Calculated mean nearest-neighbour distance and work function of films with (001) faces

The following table gathers calculated mean nearest-neighbour distance and work function for 8 films with (001) faces. The calculations were performed in VASP at the r2SCAN level.

| crystal | crystal structure | film | mean nearest-neighbour distance (Å) | work function (eV) |
|---|---|---|---|---|
| NiB(001) | Cmcm | 10.4 Å | 1.928 | 5.27 |
| Cd(001) | I4/mmm | 13.1 Å | 2.964 | 3.83 |
| MoB(001) | Cmcm | 6.1 Å | 2.031 | 4.23 |
| SbO2(001) | C2/c | 14.3 Å | 1.998 | 6.66 |
| AlPt(001) | P2_13 | 12.2 Å | 2.547 | 4.51 |
| Ba2IrO4(001) | I4/mmm | 13.2 Å | 2.228 | 2.16 |
| SrSi2(001) | P4_332 | 6.5 Å | 2.621 | 3.40 |
| TiGe2(001) | Fddd | 13.1 Å | 2.614 | 4.18 |

Taken as a whole, the table shows the mean nearest-neighbour distance decreasing as the work function increases, albeit not in every case. The tendency does not hold for Cd(001) and Ba2IrO4(001). Although the work function of Cd(001) is larger (3.83 eV as against 2.16 eV), its mean nearest-neighbour distance of 2.964 Å is larger than the 2.228 Å of Ba2IrO4(001).